# Tabulated effective hole mass, effective electron mass and minimum direct gap for crystals of two elements

The following table gives the calculated effective hole mass, effective electron mass and minimum direct gap of 7 crystals of two elements. The calculations were carried out with GLLB-SC in GPAW. Prior to these calculations, the structures had been relaxed with PBE+D3(BJ).

| crystal | hole mass (mₑ) | electron mass (mₑ) | minimum direct gap (eV) |
|---|---|---|---|
| PdBr2 (C2/c) | 1.7 | 0.6 | 1.71 |
| WSe2 (P6_3/mmc) | 0.9 | 0.5 | 1.92 |
| SnS2 (CdI2 type) | 0.8 | 0.4 | 2.87 |
| AuBr (P4_2/ncm) | 0.7 | 0.7 | 2.59 |
| MoS2 (P6_3/mmc) | 0.7 | 0.6 | 2.03 |
| WS2 (R3m) | 0.6 | 0.5 | 2.27 |
| GaSe (P6_3mc) | 0.3 | 0.1 | 1.51 |

At one end of the range lies SnS2, with a minimum direct gap of 2.87 eV, and at the other end lies GaSe, with a minimum direct gap of 1.51 eV. For these crystals, knowledge of the minimum direct gap gives no clear indication of the effective electron mass. When the 3 crystals that contain sulfur are taken separately, their minimum direct gaps average 2.39 eV. The other crystals average 1.93 eV.